Minimum direct gap, ionisation energy and electron affinity of films that contain silicon

The table lists 10 films that contain silicon with their minimum direct gap, ionisation energy and electron affinity. Every value comes from my PBEsol calculations in GPAW. All structures had been relaxed with LDA first, and I used them as they were.

```
crystal           crystal structure                    film  minimum direct gap (eV)  ionisation energy (eV)  electron affinity (eV)
HfSiC2(11-20)                  P3m1                  10.0 Å                     1.39                     3.8                   2.454
Si2N2O(010)                  Cmc2_1                  11.0 Å                     3.32                     6.4                   3.106
Si15Sb2N18(0001)                  –  7 Å, Sb at the surface                     1.51                     5.1                   3.554
Si3N4(0001)                       –   7 Å, N at the surface                     1.84                     5.6                   3.787
SiSn(0001)                     R-3m         6.9 Å, H-capped                     0.73                     4.7                   3.933
Si15As2N18(0001)                  –  7 Å, As at the surface                     1.25                     5.2                   3.948
SiS2(110)                     I-42d                  13.3 Å                     2.38                     6.4                   3.994
Si15P2N18(0001)                   –   7 Å, P at the surface                     1.63                     5.6                   4.297
Si2GeC(100)                  Pmn2_1                   6.7 Å                     0.74                     4.8                   4.517
Si2GeN4(010)                 P2_1/m                   7.4 Å                     0.99                     5.6                   4.644
```

As far as I can see, ionisation energy and minimum direct gap tend to rise together here. An exception I noticed is Si2GeN4(010): its ionisation energy of 5.6 eV is above the 5.1 eV of Si15Sb2N18(0001), but its minimum direct gap, 0.99 eV, is smaller than the 1.51 eV I get for Si15Sb2N18(0001).